Notes on point defects in crystals that contain indium: change in volume per atom and distance to the site's neighbours

Below you find the change in volume per atom and distance to the site's neighbours for 9 point defects in crystals that contain indium. The numbers are calculated values. We used SevenNet-l3i5 in SevenNet 0.13.0.

| crystal | crystal structure | defect | change in volume (%) | mean distance to neighbours (Å) |
|---|---|---|---|---|
| Al5InP6 | P3m1 | 16.7% C | -8.273 | 2.1617 |
| In2O3 | R-3c | 25% Li | -2.095 | 2.2311 |
| KInP2S7 | C2 | Ge-doped, cell of 33 atoms | 2.419 | 2.2431 |
| InCuO2 | P6_3/mmc | Cd-doped, cell of 32 atoms | 0.856 | 2.3186 |
| Y3In2N5 | R-3m | Cd-doped, cell of 30 atoms | 0.208 | 2.4666 |
| GaInS3 | R32 | 25% Ge | 0.772 | 2.5041 |
| In5AsP4 | R3m | 8.33% Sn | 2.309 | 2.7651 |
| GaIn3P4 | P-43m | 6.25% Te | 2.284 | 2.8082 |
| GaInCuAgSe4 | I-4 | Pb-doped, cell of 32 atoms | 4.610 | 2.9261 |

The largest distance to the site's neighbours belongs to Pb-doped GaInCuAgSe4 (2.9261 Å). The smallest distance to the site's neighbours belongs to Al5InP6 with 16.7% C (2.1617 Å). Compare the change in volume per atom with the distance to the site's neighbours. On the whole, a larger change in volume per atom comes with a larger distance to the site's neighbours. Take Ge-doped KInP2S7 and GaInS3 with 25% Ge. The change in volume per atom of Ge-doped KInP2S7 is larger, 2.419 % against 0.772 %. But its distance to the site's neighbours is smaller, 2.2431 Å against 2.5041 Å. The 3 crystals that contain gallium have a mean distance to the site's neighbours of 2.7461 Å. For the others the mean is 2.3644 Å.